### Table: surface energy and density of states near the Fermi level, films with (110) faces

The table lists surface energy and density of states near the Fermi level for 14 films with (110) faces, all calculated with PBEsol in FLEUR.

| crystal | crystal structure | film | surface energy (J/m²) | DOS within 0.2 eV of the Fermi level (states/eV per atom) |
|---|---|---|---|---|
| In(110) | bcc | 13.2 Å | 0.5 | 0.57 |
| EuS(110) | rock salt | 6.1 Å | 1.1 | 1.52 |
| Al(110) | fcc | 7.1 Å | 1.1 | 0.40 |
| MgNi2Sn(110) | Heusler | 12.9 Å | 1.2 | 0.50 |
| AlCu(110) | P4/mmm | 7.9 Å | 1.3 | 0.35 |
| Ti2CN(110) | P4/mmm | 10.6 Å | 1.7 | 0.32 |
| AlGaRu2(110) | P4/mmm | 8.4 Å | 2.3 | 0.98 |
| HfW(110) | CsCl type | 9.3 Å | 2.3 | 1.38 |
| PdRh(110) | P4/mmm | 5.8 Å | 2.3 | 1.94 |
| Al2CoRu(110) | P4/mmm | 8.2 Å | 2.5 | 0.99 |
| FePt(110) | P4/mmm | 5.7 Å | 2.6 | 1.02 |
| Fe3Co(110) | P4/mmm | 7.9 Å | 2.8 | 0.81 |
| TiRu(110) | CsCl type | 12.9 Å | 2.8 | 0.62 |
| TiN(110) | rock salt | 8.9 Å | 2.9 | 0.38 |

No clear trend links the surface energy to the density of states near the Fermi level here. The 3 crystals that contain titanium have a mean density of states near the Fermi level of 0.44 states/eV per atom, the others one of 0.95 states/eV per atom. The highest density of states near the Fermi level in the table is that of PdRh(110) (1.94 states/eV per atom), the lowest that of Ti2CN(110) (0.32 states/eV per atom).